Maximum atomic spin moment, substitution energy, gap between filled and empty levels and distance to the site's neighbours of 8 iron-doped crystals, from PBEsol calculations in the unnamed code.

| crystal | crystal structure | defect | max. spin moment of an atom (μB) | substitution energy (eV) | gap between filled and empty levels (eV) | mean distance to neighbours (Å) |
|---|---|---|---|---|---|---|
| CoF2 | P4_2/mnm | Fe-doped, −1.6% biaxial strain in the (001) plane, cell of 24 atoms | 3.50 | −0.58 | 0.000 | 2.0149 |
| Mn4Al11 | P-1 | Fe-doped, cell of 30 atoms | 2.18 | 0.83 | 0.000 | 2.6643 |
| BaLa2PdO5 | P4/mbm | Fe-doped, cell of 36 atoms | 3.27 | −0.17 | 0.221 | 1.9454 |
| In2Si2O7 | C2/m | Fe-doped, cell of 44 atoms | 2.82 | 6.20 | 0.750 | 1.7961 |
| LiO | P6_3/mmc | Fe-doped, cell of 72 atoms | 2.68 | 2.97 | 0.000 | 1.9826 |
| SnSeO4 | Pnma | Fe-doped, cell of 24 atoms | 3.14 | 1.86 | 0.368 | 1.9399 |
| CoCu2SnS4 | I-42m | Fe-doped, cell of 32 atoms | 2.81 | −0.12 | 0.000 | 2.2335 |
| Bi2SeO2 | I4/mmm | Fe-doped, cell of 25 atoms | 3.63 | 1.53 | 0.256 | 1.9740 |

Crystals with a larger gap between filled and empty levels mostly have a smaller distance to the site's neighbours. Fe-doped Bi2SeO2 and Fe-doped BaLa2PdO5 go against this. Fe-doped Bi2SeO2 has the larger gap between filled and empty levels (0.256 eV against 0.221 eV) but a larger distance to the site's neighbours (1.9740 Å against 1.9454 Å). Mean gap between filled and empty levels: 0.319 eV for the 5 crystals that contain oxygen, 0.000 eV for the rest. Defect energies are for neutral defects, with atoms exchanged with the pure elements.